Table of minimum direct gaps for crystals that contain aluminium

The following table gives the minimum direct gaps of 9 crystals that contain aluminium. The values are results of HSE06@PBE calculations carried out in GPAW. Geometries were taken from a prior relaxation with PBE. Only the mean atomic mass is not a computed value. It is given by the formula of each crystal.

```
crystal,minimum direct gap (eV),mean atomic mass (u)
Al5InSb6 (Cm),1.298,81.69
Al2B3Sb5 (C2),1.837,69.52
AlGa3As3P (Amm2),1.435,61.49
Al5InAs6 (P31m),2.045,58.27
CsAlSiO4 (P6_3),6.388,36.00
AlSbO4 (P3_121),4.506,35.46
AlBP2 (R3m),2.292,24.93
YAl3B2N6 (P3m1),3.658,22.96
Al2O3 (Fdd2),6.163,20.39
```

The minimum direct gap ranges from 1.298 eV for Al5InSb6 to 6.388 eV for CsAlSiO4. The minimum direct gap and the mean atomic mass broadly run against each other: crystals whose minimum direct gap is larger mostly have a lower mean atomic mass. A departure from this is found for CsAlSiO4 and YAl3B2N6. Although the minimum direct gap of CsAlSiO4 is larger (6.388 eV versus 3.658 eV), its mean atomic mass is higher (36.00 u versus 22.96 u).